Calculated effective hole mass, band gap and effective electron mass of crystals that contain sulfur

The table below lists the effective hole mass, band gap and effective electron mass of 7 crystals that contain sulfur, as calculated with mBJ in VASP. The geometries were taken from an earlier relaxation with r2SCAN+D3(BJ). The mean atomic mass is included for reference. It is determined by the formula, not by the calculations.

\begin{tabular}{lrrrrr}
\hline
crystal & structure & hole mass (mₑ) & band gap (eV) & electron mass (mₑ) & mean atomic mass (u) \\
\hline
In8Te2Se3S3 & Cm & 0.390 & 1.254 & 0.192 & 94 \\
In2Se2S & P-3m1 & 0.454 & 0.995 & 0.352 & 84 \\
Hg4TeSO8 & P2 & 0.770 & 2.131 & 0.417 & 78 \\
Hg2SO4 & P2/c & 0.668 & 2.956 & 0.456 & 71 \\
Al8Te2Se3S3 & Cm & 0.467 & 1.897 & 0.546 & 50 \\
HgS & Pnma & 0.917 & 2.232 & 0.597 & 116 \\
Al4Se3S & P3m1 & 0.719 & 1.974 & 0.689 & 47 \\
\hline
\end{tabular}

- Of the crystals in the table, HgS has the largest effective hole mass, at 0.917 mₑ, and In8Te2Se3S3 has the smallest, at 0.390 mₑ.
- As a rule, though not without exceptions, the crystals with the larger effective hole mass are also those with the larger band gap.
- One exception is Hg4TeSO8, compared with Hg2SO4. Although the effective hole mass of Hg4TeSO8 is larger (0.770 mₑ against 0.668 mₑ), its band gap (2.131 eV) is smaller than that of Hg2SO4 (2.956 eV).
- Separating the 4 crystals that contain selenium from the rest gives mean effective hole masses of 0.508 mₑ and 0.785 mₑ, respectively.